**Calculated ionisation energy, minimum direct gap and mean nearest-neighbour distance of films that contain cadmium**

The table below lists the ionisation energy, minimum direct gap and mean nearest-neighbour distance of 12 films that contain cadmium, as calculated with PBE in VASP.

```
crystal            crystal structure    film  ionisation energy (eV)  minimum direct gap (eV)  mean nearest-neighbour distance (Å)
HfCdO3(001)                     C2/m   7.1 Å                     6.2                    2.692                                 2.05
CdSnO3(001)                     C2/m  21.6 Å                     7.2                    0.875                                 2.08
Cd2Sn3O8(100)                   C2/m  10.6 Å                     6.3                    1.515                                 2.10
Zn4CdTe2S3(11-20)                R3m   6.2 Å                     5.6                    1.892                                 2.39
CdS(11-20)                  wurtzite   4.2 Å                     6.2                    2.345                                 2.48
Cd3TeSeS(010)                     Cm   4.4 Å                     5.7                    1.998                                 2.57
CdHgTeSe(11-20)                  R3m   4.6 Å                     5.4                    1.557                                 2.67
ZnCdTe2(11-20)                  P3m1   6.7 Å                     5.5                    1.873                                 2.68
CaCd2As2(11-20)                P-3m1   4.5 Å                     4.7                    1.064                                 2.74
Cd3Hg2Te4Se(100)               I-4m2   7.0 Å                     5.1                    0.970                                 2.78
CdPbTe2(11-20)                  R-3m   4.5 Å                     4.9                    1.438                                 2.87
BaCd2BiSb(11-20)                P3m1   4.9 Å                     4.1                    1.092                                 3.02
```

- Of the crystals listed, BaCd2BiSb(11-20) has the largest mean nearest-neighbour distance, 3.02 Å, and HfCdO3(001) has the smallest mean nearest-neighbour distance, 2.05 Å.
- In general, the mean nearest-neighbour distance is smaller where the ionisation energy is higher.
- This does not hold for Cd2Sn3O8(100) compared with HfCdO3(001). With a higher ionisation energy, 6.3 eV versus 6.2 eV, Cd2Sn3O8(100) nonetheless has a larger mean nearest-neighbour distance, 2.10 Å versus 2.05 Å.